Calculated surface energy, band gap and density of states near the Fermi level for films with (110) faces that contain cadmium

Calculations with PBE in Quantum ESPRESSO 7.5 supplied the surface energy, band gap and density of states near the Fermi level for the 9 films with (110) faces that contain cadmium listed here.

| crystal | crystal structure | film | surface energy (J/m²) | band gap (eV) | DOS within 0.2 eV of the Fermi level (states/eV per atom) |
|---|---|---|---|---|---|
| CdCo2Si(110) | P4/mmm | 3.9 Å | 1.654 | 0.00 | 1.96 |
| Ti2Cd(110) | I4/mmm | 4.1 Å | 1.494 | 0.00 | 1.68 |
| Cd2Ni3Sn2(110) | C2/m | 7.7 Å | 1.014 | 0.00 | 0.63 |
| CdCu2(110) | I4/mmm | 6.5 Å | 0.950 | 0.00 | 0.42 |
| LiInCdNi(110) | F-43m | 9.0 Å | 0.821 | 0.00 | 0.44 |
| Mg4CdAg5(110) | P4/mmm | 7.1 Å | 0.752 | 0.00 | 0.36 |
| CdRh2Pb3(110) | Fmm2 | 10.0 Å | 0.741 | 0.00 | 0.71 |
| MgCd(110) | Pmma | 6.9 Å | 0.668 | 0.00 | 0.42 |
| Na2CdPb(110) | F-43m | 5.3 Å | 0.277 | 0.00 | 0.23 |

Crystals with a higher density of states near the Fermi level tend, on the whole, to have a higher surface energy as well. The tendency does not hold everywhere. For CdRh2Pb3(110), the density of states near the Fermi level is 0.71 states/eV per atom, above the 0.42 states/eV per atom of CdCu2(110), but the surface energy of CdRh2Pb3(110), 0.741 J/m², is lower than that of CdCu2(110), 0.950 J/m². The spread in surface energy is bounded by Na2CdPb(110), at 0.277 J/m², and CdCo2Si(110), at 1.654 J/m².